Mean nearest-neighbour distance and surface energy in films with (111) faces

For 7 films with (111) faces, the mean nearest-neighbour distance and surface energy given below were calculated with PET-OMat-S, using UPET 0.3.1.

| crystal | crystal structure | film | mean nearest-neighbour distance (Å) | surface energy (J/m²) |
|---|---|---|---|---|
| MgIn3(111) | Cu3Au type | 10.7 Å | 3.231 | 0.339 |
| PdSb2(111) | Pa-3 | 3.7 Å | 2.822 | 0.353 |
| NiAg3(111) | Cu3Au type | 4.6 Å | 2.663 | 0.911 |
| ScPd3(111) | Cu3Au type | 9.1 Å | 2.750 | 1.364 |
| CoPd3(111) | Cu3Au type | 4.5 Å | 2.581 | 1.395 |
| Be2B(111) | antifluorite | 15.8 Å | 1.956 | 1.470 |
| AgW3(111) | Cu3Au type | 6.9 Å | 2.744 | 2.332 |

The largest and smallest values of the mean nearest-neighbour distance are those of MgIn3(111) (3.231 Å) and Be2B(111) (1.956 Å). The mean nearest-neighbour distance tends to fall as the surface energy rises across the table. AgW3(111) and CoPd3(111) are one exception. AgW3(111) has the higher surface energy of the two, 2.332 J/m² compared with 1.395 J/m², while its mean nearest-neighbour distance, 2.744 Å, is larger than that of CoPd3(111), 2.581 Å.